Below are 10 crystals that contain arsenic. Their band gaps were calculated with LAK. The program was VASP 6.6.1. Structure relaxation was done separately, with PBE. Unlike the other values, the mean atomic mass is fixed by the formula.

```
crystal     structure  band gap (eV)  mean atomic mass (u)
Al3AsP2          Imm2            2.2                    36
Al2Sb2AsP3       Amm2            0.0                    58
Al2AsP           P3m1            2.4                    40
Cs5Sr2As3      I4/mmm            0.5                   106
Sb3As5            R3m            0.0                    92
B2SbAs           P3m1            1.0                    55
Al6GaSbAs6       Imm2            1.7                    57
Ga2SbAs         P-4m2            0.0                    84
MgSnAs2          Ima2            0.0                    73
Al6Sb4AsN        P3m1            0.0                    61
```

Compare the band gap with the mean atomic mass. Where the band gap is larger, the mean atomic mass tends to be lower. Compare Cs5Sr2As3 with Al2Sb2AsP3. Cs5Sr2As3 has a band gap of 0.5 eV, Al2Sb2AsP3 one of 0.0 eV. Still, Cs5Sr2As3 has a higher mean atomic mass, with 106 u against 58 u.